Table of band gap, density and mean nearest-neighbour distance for crystals with the fluorite structure

For 9 crystals with the fluorite structure, I calculated the band gap, density and mean nearest-neighbour distance with vdW-DF-cx in SIESTA, and the results are in the table below. As for the mean atomic mass, that is taken from the formula rather than calculated.

```
crystal  band gap (eV)  density (g/cm³)  mean atomic mass (u)  mean nearest-neighbour distance (Å)
PtSi2             0.00            8.505                 83.75                                2.516
SnO2              0.00            7.318                 50.24                                2.231
CdF2              3.05            6.420                 50.14                                2.329
ZrO2              3.26            6.219                 41.07                                2.203
RuSi2             0.00            5.689                 52.41                                2.461
SrF2              7.03            4.333                 41.87                                2.501
MgF2              6.25            3.319                 20.77                                2.163
TiSi2             0.00            3.275                 34.68                                2.578
CaF2              7.35            3.182                 26.02                                2.365
```

The series MgF2 6.25 eV, CaF2 7.35 eV, SrF2 7.03 eV replaces one element by the next one down its group, and the band gap goes up at some steps and down at others. Broadly speaking, a crystal with a higher mean atomic mass has a smaller band gap, but the pattern is not strict.

Against this, CdF2 has a higher mean atomic mass than TiSi2 (50.14 u against 34.68 u), while its band gap is larger: 3.05 eV against 0.00 eV. ZrO2 and SrF2 have nearly the same mean atomic mass (41.07 u and 41.87 u), but clearly different values of the band gap: 3.26 eV against 7.03 eV.